## Results for films that contain hafnium: surface energy and mean nearest-neighbour distance

The table below contains 17 films that contain hafnium, together with their surface energy and mean nearest-neighbour distance as calculated in UPET 0.3.1 with PET-OMat-S.

```
crystal           crystal structure    film  surface energy (J/m²)  mean nearest-neighbour distance (Å)
Zr2Hf2C3N(11-20)               R-3m   6.5 Å                    2.9                                 2.14
ZrHf2CN2(10-10)               P-3m1   8.4 Å                    2.5                                 2.14
ZrHf3N4(010)                   C2/m   4.8 Å                    2.4                                 2.20
Zr2HfN3(001)                   Immm   4.8 Å                    2.3                                 2.21
HfNb3N4(100)                   Imm2   6.0 Å                    2.2                                 2.10
Hf3Ge2(100)                  P4/mbm   3.5 Å                    2.1                                 2.77
Hf3TiN2(010)                   Amm2  11.2 Å                    2.0                                 2.15
HfTi2(100)                     C2/m  10.6 Å                    1.8                                 2.85
HfCrW2N2(110)                  P4mm   4.3 Å                    1.7                                 2.09
Hf2TiC3(010)                   Cmmm  13.5 Å                    1.7                                 2.22
Hf2SeN2(10-11)                P-3m1  11.2 Å                    1.7                                 2.22
HfNi4As2(001)              P4_2/mnm   7.5 Å                    1.5                                 2.39
HfIrSi2(100)                 Pmn2_1   4.0 Å                    1.5                                 2.49
Li2HfN2(10-11)                P-3m1   5.0 Å                    1.3                                 2.05
HfN(11-20)                 wurtzite   6.9 Å                    1.3                                 2.05
HfWN2O2(010)                     Pc  15.1 Å                    0.8                                 1.95
HfWTe8(110)                    P422  18.7 Å                    0.1                                 2.85
```

- The surface energy and the mean nearest-neighbour distance show no clear relation in this table.
- The highest surface energy in the table belongs to Zr2Hf2C3N(11-20), at 2.9 J/m², and the lowest to HfWTe8(110), at 0.1 J/m².
- For the 3 crystals that contain tungsten, the surface energy averages 0.9 J/m². The other crystals average 1.9 J/m².